### Log entry: densities of states near the Fermi level of crystals of space group Pm-3m

For 10 crystals of space group Pm-3m I ran rSCAN calculations in VASP 6.6.1 to get the densities of states near the Fermi level. The values are in the table. The structures are not relaxed at this level. I took them from a PBE relaxation done beforehand. The mean atomic mass is not a result of the calculations. It follows from the formula.

```
crystal  DOS within 0.2 eV of the Fermi level (states/eV per atom)  mean atomic mass (u)
PdCu3N                                                       0.094                  62.2
Co3InN                                                       0.354                  61.1
ScTi3N4                                                      0.384                  30.6
Ti3GaN4                                                      0.430                  33.7
YTi3N4                                                       0.430                  36.1
Ti3InN4                                                      0.479                  39.3
ZnNi3Si                                                      0.572                  53.9
ZnNi3B                                                       0.695                  50.5
Mn3AlC                                                       0.796                  40.8
ZnNi3C                                                       0.797                  50.7
```

The density of states near the Fermi level of ZnNi3C, 0.797 states/eV per atom, is the highest density of states near the Fermi level here, while that of PdCu3N, 0.094 states/eV per atom, is the lowest density of states near the Fermi level. The mean atomic mass does not follow the density of states near the Fermi level in any obvious way here. Averaged over the 6 crystals that contain nitrogen, the density of states near the Fermi level is 0.362 states/eV per atom. For the rest it is 0.715 states/eV per atom.